Comparison of crystals that contain aluminium by calculated effective electron mass, band gap and mean nearest-neighbour distance

For 11 crystals that contain aluminium, the effective electron mass, band gap and mean nearest-neighbour distance were calculated with MS2 using GPAW, and the results are given in the table.

| crystal | structure | electron mass (mₑ) | band gap (eV) | mean nearest-neighbour distance (Å) |
|---|---|---|---|---|
| AlIn2AsP2 | P3m1 | 0.1 | 1.094 | 2.49 |
| Al2GaAs3 | P3m1 | 0.1 | 1.568 | 2.46 |
| Al2SbAs | P3m1 | 0.1 | 0.908 | 2.52 |
| AlGaInAsP2 | Pmm2 | 0.2 | 1.682 | 2.42 |
| Al4Sb2AsP | I-42m | 0.2 | 1.086 | 2.48 |
| AlSb | zinc blende | 0.3 | 1.516 | 2.67 |
| AlInP2 | P-4m2 | 0.3 | 1.883 | 2.42 |
| AlBN2 | P-4m2 | 0.4 | 3.471 | 1.69 |
| Cs2AlGaS4 | C2 | 0.4 | 3.769 | 2.62 |
| ScAlN2 | P-4m2 | 0.6 | 2.354 | 1.97 |
| YAlO3 | R-3c | 1.1 | 5.505 | 1.96 |

Values of the band gap range from 0.908 eV for Al2SbAs to 5.505 eV for YAlO3. A broad positive relation between effective electron mass and band gap is seen: the crystals with a larger effective electron mass mostly show a larger band gap. An exception to this tendency is provided by Al4Sb2AsP and Al2GaAs3: Al4Sb2AsP has the larger effective electron mass of the two (0.2 mₑ against 0.1 mₑ), yet its band gap (1.086 eV) is smaller than that of Al2GaAs3 (1.568 eV). In the comparison of AlSb with AlGaInAsP2, a similar deviation is observed. The larger effective electron mass is found for AlSb, with 0.3 mₑ against 0.2 mₑ, while the band gap of AlSb, 1.516 eV, is smaller than the 1.682 eV calculated for AlGaInAsP2. For the remaining crystals the mean band gap is 3.083 eV, whereas for the 5 crystals that contain arsenic it is 1.268 eV.